# Calculated band gap and formation energy for crystals that contain tin

For 7 crystals that contain tin we calculated the band gap and formation energy with revPBE in SIESTA 5.4.2, and the table collects those values. The mean atomic mass column is just worked out from the formula of each crystal.

```
crystal,structure,band gap (eV),mean atomic mass (u),formation energy (eV/atom)
Zr2SnPbO6,P4/mmm,2.103,60,-2.3879
Hf2SnPbO6,P4/mmm,2.112,78,-2.4550
LuAlSn,Imma,0.000,107,-0.2839
Ti2SnPbO6,P4/mmm,1.310,52,-2.2539
Ba2TiSnO6,P4/mmm,1.738,54,-2.6393
Cu2ZnSnS4,I-4,0.151,55,-0.4153
PdSn4,Ccce,0.000,116,-0.1712
```

In the series Ti2SnPbO6 1.310 eV, Zr2SnPbO6 2.103 eV, Hf2SnPbO6 2.112 eV, one element is swapped for the next one down its group, and the band gap increases at each step. Now compare formation energy with band gap: crystals with a higher formation energy mostly have a smaller band gap.

Not every crystal fits, though. Zr2SnPbO6 has a formation energy of -2.3879 eV/atom against -2.6393 eV/atom for Ba2TiSnO6, but its band gap, at 2.103 eV, is larger than the 1.738 eV of Ba2TiSnO6. For the band gap, the 4 crystals that contain oxygen give a mean of 1.816 eV, and all the others a mean of 0.050 eV.